We calculated the ionisation energy and electron affinity of 10 sheets that contain tin with r2SCAN in VASP 6.6.1. The table collects the results. Structural relaxation was carried out beforehand with rev-vdW-DF2.

| crystal | form | ionisation energy (eV) | electron affinity (eV) |
|---|---|---|---|
| SnPbO2 | single layer | 4.865 | 1.9 |
| SnO | single layer | 5.687 | 2.8 |
| SnS | 2 layers | 4.514 | 3.2 |
| SnSe | single layer | 4.439 | 3.3 |
| GeSnS2 | single layer | 4.936 | 3.8 |
| CdSnP2S6 | 3 layers | 5.747 | 3.9 |
| GeSnS3 | 2 layers | 5.706 | 3.9 |
| GeSnSb4Te8 | 2 layers | 4.640 | 4.2 |
| SnSb2Te4 | 2 layers | 4.689 | 4.2 |
| PtSnP2Se6 | single layer | 5.594 | 4.5 |

Across the table, the electron affinity gives no clear indication of the ionisation energy.